### Table of maximum zone-centre phonon frequency without LO shift, mean nearest-neighbour distance and density for crystals that contain nitrogen

Listed here are 15 crystals that contain nitrogen together with their maximum zone-centre phonon frequency without LO shift, mean nearest-neighbour distance and density, as calculated in UPET 0.3.1 at the PET-OMat-S+D3(BJ) level.

| crystal | structure | max. phonon at Γ, no LO shift (cm⁻¹) | mean nearest-neighbour distance (Å) | density (g/cm³) |
|---|---|---|---|---|
| In6As5N | P31m | 468 | 2.446 | 5.753 |
| YSc2N3 | C2/m | 637 | 2.274 | 4.978 |
| InB7N8 | Cmm2 | 1547 | 1.491 | 3.283 |
| Sc3Al2N5 | Immm | 712 | 2.101 | 4.265 |
| B2PN | Cm | 1071 | 1.603 | 2.909 |
| B4PN3 | Imm2 | 1490 | 1.513 | 2.273 |
| Sc3In2N5 | C2/m | 587 | 2.243 | 6.104 |
| Sc4GaInN6 | C2/m | 659 | 2.210 | 5.534 |
| ScAlInN3 | Imm2 | 600 | 2.125 | 5.865 |
| YSc2AlN4 | I-4m2 | 633 | 2.174 | 4.716 |
| Y2InN3 | Immm | 515 | 2.391 | 6.671 |
| Al2PN | R3m | 650 | 2.022 | 2.778 |
| YAl2InN4 | Pmm2 | 679 | 2.104 | 5.949 |
| ZnHgNCl | P3m1 | 558 | 2.140 | 6.234 |
| LaSc5GaN7 | Cm | 629 | 2.153 | 5.209 |

- On the whole, the maximum zone-centre phonon frequency without LO shift tends to be lower where the mean nearest-neighbour distance is larger.
- YSc2N3 does not follow this pattern: its mean nearest-neighbour distance is larger than that of ZnHgNCl (2.274 Å against 2.140 Å), yet its maximum zone-centre phonon frequency without LO shift is higher (637 cm⁻¹ against 558 cm⁻¹).
- Likewise, Sc4GaInN6 has a larger mean nearest-neighbour distance than ScAlInN3 (2.210 Å and 2.125 Å respectively), although its maximum zone-centre phonon frequency without LO shift, 659 cm⁻¹, is higher than the 600 cm⁻¹ found for ScAlInN3.
- Among the 3 crystals that contain boron, the maximum zone-centre phonon frequency without LO shift averages 1369 cm⁻¹. Among the remaining crystals it averages 611 cm⁻¹.